Computed mean nearest-neighbour distance, density of states near the Fermi level, surface energy and work function for films with (010) faces that contain germanium

Below are the mean nearest-neighbour distance, density of states near the Fermi level, surface energy and work function of 12 films with (010) faces that contain germanium, obtained from r2SCAN calculations in the unnamed code.

```
crystal	crystal structure	film	mean nearest-neighbour distance (Å)	DOS within 0.2 eV of the Fermi level (states/eV per atom)	surface energy (J/m²)	work function (eV)
TiSiGe(010)	Fdd2	8.6 Å	2.524	0.65	1.8	3.72
Ti3CoPd2Ge3(010)	Amm2	17.2 Å	2.487	0.66	2.1	3.86
HfPtGe2(010)	Pmn2_1	11.5 Å	2.607	0.50	1.4	3.87
TiNbSiGe(010)	Cm	5.4 Å	2.483	0.60	1.4	4.18
Pd2SiGe(010)	Pmc2_1	18.8 Å	2.449	0.36	1.6	4.32
W2Si3Ge(010)	Amm2	4.6 Å	2.535	0.63	2.2	4.55
WSiGe(010)	Pmmn	12.1 Å	2.592	0.50	2.1	4.56
NiPdGe2(010)	Pmn2_1	11.2 Å	2.413	0.42	1.6	4.64
Pt2SiGe(010)	Pmc2_1	17.9 Å	2.409	0.35	1.8	4.66
NiPtSiGe(010)	P2_1/m	7.1 Å	2.306	0.51	1.6	4.81
NiPt5SiGe3(010)	Amm2	6.9 Å	2.406	0.45	1.2	4.93
NiPtGe(010)	Pmmn	11.0 Å	2.372	0.54	1.6	4.97
```

The work function broadly decreases as the mean nearest-neighbour distance increases across the table. The trend does not hold for WSiGe(010) relative to Ti3CoPd2Ge3(010). The mean nearest-neighbour distance is larger for WSiGe(010) (2.592 Å) than for Ti3CoPd2Ge3(010) (2.487 Å), while the work function is larger for WSiGe(010) (4.56 eV) than for Ti3CoPd2Ge3(010) (3.86 eV). The mean nearest-neighbour distance is 2.524 Å for TiSiGe(010) and 2.535 Å for W2Si3Ge(010), nearly equal, whereas the work function is clearly different at 3.72 eV and 4.55 eV respectively. Averaged over the 3 crystals that contain titanium, the work function is 3.92 eV, against 4.59 eV for the rest.